## Calculated elastic constant C33, bulk modulus and elastic constant C13 for crystals of space group P3m1

We calculated the elastic constant C33, bulk modulus and elastic constant C13 of 7 crystals of space group P3m1 with PBE, using GPAW, and collect the values below.

```
crystal   C33 (GPa)  bulk modulus (GPa)  C13 (GPa)
LaYO3           140                 120       78.7
Al2InP3         148                  74       39.1
MgCd3S4          87                  54       38.2
Al2InAs3        122                  61       31.3
In3AsP2         105                  55       28.2
Al2InSb3         90                  46       23.6
LiGaS2           54                  38       17.8
```

The bulk modulus is highest for LaYO3 at 120 GPa and lowest for LiGaS2 at 38 GPa. Crystals with a higher bulk modulus mostly have a higher elastic constant C33 as well. Compare LaYO3 and Al2InP3: the bulk modulus is 120 GPa for LaYO3 and 74 GPa for Al2InP3, while the elastic constant C33 is 140 GPa and 148 GPa. Against the tendency, the elastic constant C33 of LaYO3 is lower. Each step in Al2InP3 74 GPa, Al2InAs3 61 GPa, Al2InSb3 46 GPa takes one element one period further down its group, and each step lowers the bulk modulus.